For 19 crystals that contain tungsten, I computed the density and volume per atom with GPAW at the PBE level, and the results are collected in the following table. The column of mean atomic masses is derived from the formulas alone.

| crystal | mean atomic mass (u) | density (g/cm³) | volume per atom (Å³) |
|---|---|---|---|
| Ir3W (Cu3Au type) | 190 | 21.441 | 14.724 |
| PtWGe (Amm2) | 151 | 15.547 | 16.076 |
| W2C (Pbcn) | 127 | 16.688 | 12.594 |
| CuW (CsCl type) | 124 | 14.668 | 14.003 |
| HfW3C4 (P-43m) | 97 | 11.867 | 13.608 |
| Hf4W2C3N3 (Pm) | 97 | 13.893 | 11.551 |
| ZrHfW2P4 (Pmm2) | 95 | 9.695 | 16.299 |
| Ta4VWC6 (P3m1) | 86 | 13.244 | 10.769 |
| V2WGe6 (C222) | 80 | 8.845 | 15.051 |
| WMoN2 (Pmm2) | 77 | 12.470 | 10.247 |
| W3MoSi8 (C2/m) | 73 | 8.817 | 13.688 |
| Al5CuW2 (P4/mmm) | 71 | 7.932 | 14.815 |
| VW2Mo3C6 (P3m1) | 65 | 10.493 | 10.267 |
| BaWO4 (I4_1/a) | 64 | 6.111 | 17.442 |
| HfWO5 (Pm) | 63 | 7.475 | 14.037 |
| WSnO5 (Pm) | 55 | 6.488 | 13.987 |
| NbWB4 (P-6m2) | 53 | 9.287 | 9.535 |
| Na2WS4 (spinel) | 51 | 3.377 | 25.156 |
| Na7W (Pm-3) | 43 | 2.444 | 29.276 |

As a tendency, the mean atomic mass and the density rise together: the crystals whose mean atomic mass is higher are mostly those whose density is higher. ZrHfW2P4 does not fit this tendency: its mean atomic mass is higher than that of WMoN2 (95 u against 77 u), yet its density is lower (9.695 g/cm³ against 12.470 g/cm³).

The volume per atom of ZrHfW2P4 is 16.299 Å³, and that of WMoN2 is 10.247 Å³. This difference explains why ZrHfW2P4 is less dense than WMoN2 although its atoms are heavier. V2WGe6 and VW2Mo3C6 form another exception. In my results the mean atomic mass of V2WGe6 is 80 u and that of VW2Mo3C6 is 65 u, making it the higher mean atomic mass of the two. The density of V2WGe6, however, is 8.845 g/cm³, which is lower than the 10.493 g/cm³ found for VW2Mo3C6. Density is mean atomic mass over volume per atom, so the heavier atoms of V2WGe6 are outweighed by its volume per atom of 15.051 Å³, compared with 10.267 Å³ for VW2Mo3C6. This makes V2WGe6 the less dense crystal. Measured volumes are usually slightly smaller than those from PBE, and the calculated densities are accordingly slightly too low.